Table of computed defect formation energy and maximum shift of a host atom for hydrogen interstitials

For 6 hydrogen interstitials, the table reports the defect formation energy and maximum shift of a host atom. All entries come from PBE+D3(BJ) calculations that we run in Quantum ESPRESSO.

```
crystal  crystal structure                            defect  defect formation energy (eV)  max. shift of a host atom (Å)
BiF5                  I4/m  H interstitial, cell of 25 atoms                         -1.89                           0.42
Se                  P3_121  H interstitial, cell of 28 atoms                          0.75                           0.31
BiSCl                 Pnma  H interstitial, cell of 25 atoms                          1.06                           0.48
Sb2Se3                R-3m  H interstitial, cell of 36 atoms                          1.09                           0.15
BiSeBr                Pnma  H interstitial, cell of 25 atoms                          1.22                           0.49
Pb2I3Cl               P3m1  H interstitial, cell of 37 atoms                          2.11                           0.26
```

We find no clear trend linking the maximum shift of a host atom to the defect formation energy across these crystals.

The defects carry no charge, and we compute their energies with the pure elements as the reservoir for exchanged atoms.